Using HSE06@PBE in GPAW 26.7.0, we calculated the minimum direct gaps of 8 crystals of space group P3m1, and the results are listed below. The structures used here had been relaxed beforehand with a different method, PBEsol. The column for mean atomic mass is taken from the formula of each crystal, not from the calculations.

| crystal | minimum direct gap (eV) | mean atomic mass (u) |
|---|---|---|
| Cd3Te2S | 0.9 | 104.1 |
| AlGa2Sb3 | 0.9 | 88.6 |
| CaMg2BiP | 1.3 | 65.7 |
| HgPb2S3 | 1.3 | 118.5 |
| ZnBeTe2 | 2.7 | 82.4 |
| Al3AsP2 | 3.2 | 36.3 |
| Si7SnC8 | 3.5 | 25.7 |
| Zn4SiGeO8 | 3.8 | 35.0 |

A higher mean atomic mass mostly comes with a smaller minimum direct gap in this table, though not in every case. Counterexample: HgPb2S3, mean atomic mass 118.5 u, minimum direct gap 1.3 eV, against AlGa2Sb3, mean atomic mass 88.6 u, minimum direct gap 0.9 eV. The mean atomic mass is higher for HgPb2S3, the minimum direct gap larger.